Below are maximum shift of a host atom, maximum gap near the Fermi level, maximum atomic spin moment and defect formation energy for 8 hydrogen vacancies in crystals that contain oxygen. They come from calculations with PBE, carried out in VASP.

```
crystal,crystal structure,defect,max. shift of a host atom (Å),max. gap near the Fermi level (eV),max. spin moment of an atom (μB),defect formation energy (eV)
NiH2SO5,C2/c,"H vacancy, cell of 35 atoms",0.21,0.62,1.62,2.11
ZrV2H2O6,–,"H vacancy, sheet, cell of 32 atoms",0.10,1.67,0.86,0.44
LiHO,–,"H vacancy, sheet, cell of 23 atoms",0.16,2.85,0.68,3.00
MgH4Cl2O2,C2/m,"H vacancy, cell of 35 atoms",0.70,3.93,0.55,3.10
ZnH2O2,–,"H vacancy, sheet, cell of 34 atoms",0.13,2.18,0.55,2.67
MgZnH4O4,–,"H vacancy (site 1 of 2), sheet, cell of 19 atoms",0.11,2.35,0.48,2.73
ZrP2H2O6,–,"H vacancy, sheet, cell of 32 atoms",0.02,1.71,0.27,1.76
CsLiH4SO5,Cm,"H vacancy (site 2 of 3), cell of 23 atoms",1.16,4.26,0.23,2.70
```

In most pairs of crystals, the one with the higher defect formation energy also has the larger maximum gap near the Fermi level. The tendency does not hold for the H vacancy in LiHO and the H vacancy in CsLiH4SO5. Although the H vacancy in LiHO has the higher defect formation energy, 3.00 eV compared with 2.70 eV, its maximum gap near the Fermi level of 2.85 eV is smaller than the 4.26 eV of the H vacancy in CsLiH4SO5.

The largest maximum gap near the Fermi level in the table belongs to the H vacancy in CsLiH4SO5 (4.26 eV), the smallest to the H vacancy in NiH2SO5 (0.62 eV). Although the H vacancy in ZnH2O2 and the H vacancy in CsLiH4SO5 share nearly the same defect formation energy (2.67 eV, 2.70 eV), they differ clearly in maximum gap near the Fermi level (2.18 eV, 4.26 eV).